The data set covers 9 single layers. For each of them the band gap, mean nearest-neighbour distance, electron affinity and ionisation energy were calculated in GPAW with MS2, and the results are listed in the table.

| crystal | band gap (eV) | mean nearest-neighbour distance (Å) | electron affinity (eV) | ionisation energy (eV) |
|---|---|---|---|---|
| InS | 2.3 | 2.52 | 4.29 | 6.6 |
| GaGeTe | 1.3 | 2.51 | 3.85 | 5.2 |
| WTe2 | 1.2 | 2.70 | 3.60 | 4.8 |
| AlN | 3.2 | 1.80 | 2.22 | 5.4 |
| CdI2 | 2.9 | 2.99 | 3.70 | 6.6 |
| GaN | 2.2 | 1.88 | 3.32 | 5.5 |
| Cr2IBr3Cl2 | 2.5 | 2.46 | 4.33 | 6.8 |
| GeI2 | 2.3 | 3.00 | 3.65 | 6.0 |
| GeC | 2.3 | 1.87 | 2.63 | 4.9 |

The electron affinity is largest for Cr2IBr3Cl2, with 4.33 eV, and smallest for AlN, with 2.22 eV. In general, the electron affinity follows the ionisation energy: where the ionisation energy is higher, the electron affinity is usually larger too. One departure from this trend is AlN: its ionisation energy of 5.4 eV is higher than that of WTe2 (4.8 eV), yet its electron affinity, 2.22 eV, is smaller than the 3.60 eV of WTe2. The same kind of departure appears when GaN is compared with GaGeTe. The ionisation energy of GaN is higher, at 5.5 eV versus 5.2 eV, while its electron affinity is smaller, at 3.32 eV versus 3.85 eV.